## Notes on crystals that contain indium: volume per atom and density

The table below covers 12 crystals that contain indium. Its columns give the volume per atom and density. None of these values was measured. They come from PBE calculations in VASP.

```
crystal            structure  volume per atom (Å³)  density (g/cm³)
In2SiH2                  P-1                 17.19            5.018
AlIn2Sb3                P4mm                 35.65            4.828
InCuO                 P4/nmm                 15.38            6.995
GaIn2As3                Cmmm                 23.69            6.123
In2Hg2IBr3            P4/mmm                 46.44            4.458
Al5InAs6                P31m                 24.42            3.962
In3H              Cu3Au type                 22.85            6.277
TaInS3      cubic perovskite                 22.71            5.733
In2BiN2               I4/mmm                 23.49            6.597
NaInCd                 P-6m2                 25.96            5.336
In2P                  P3_121                 33.53            4.302
GaInSe                  Immm                 30.83            4.731
```

The density and the volume per atom mostly move in opposite directions here. Where the density is higher, the volume per atom is usually smaller. AlIn2Sb3 and Al5InAs6 break the pattern. AlIn2Sb3 has the higher density, at 4.828 g/cm³ against 3.962 g/cm³. Its volume per atom, 35.65 Å³, is larger than the 24.42 Å³ of Al5InAs6. For AlIn2Sb3, each atom takes up more space than in Al5InAs6. Still, AlIn2Sb3 comes out denser. This is because its mean atomic mass, 103.7 u, is higher than the 58.3 u of Al5InAs6. Density is mean atomic mass over volume per atom, so this settles it. The same happens with GaIn2As3 and In2SiH2. GaIn2As3 has a higher density than In2SiH2 (6.123 g/cm³ vs. 5.018 g/cm³). But the volume per atom of GaIn2As3 is larger: 23.69 Å³ vs. 17.19 Å³. The atoms of GaIn2As3 are heavier on average than those of In2SiH2: 87.4 u against 51.9 u. That is enough to make GaIn2As3 the denser crystal, even with its larger volume per atom. Density is just mean atomic mass divided by volume per atom. The density spans a range from 3.962 g/cm³ for Al5InAs6 to 6.995 g/cm³ for InCuO.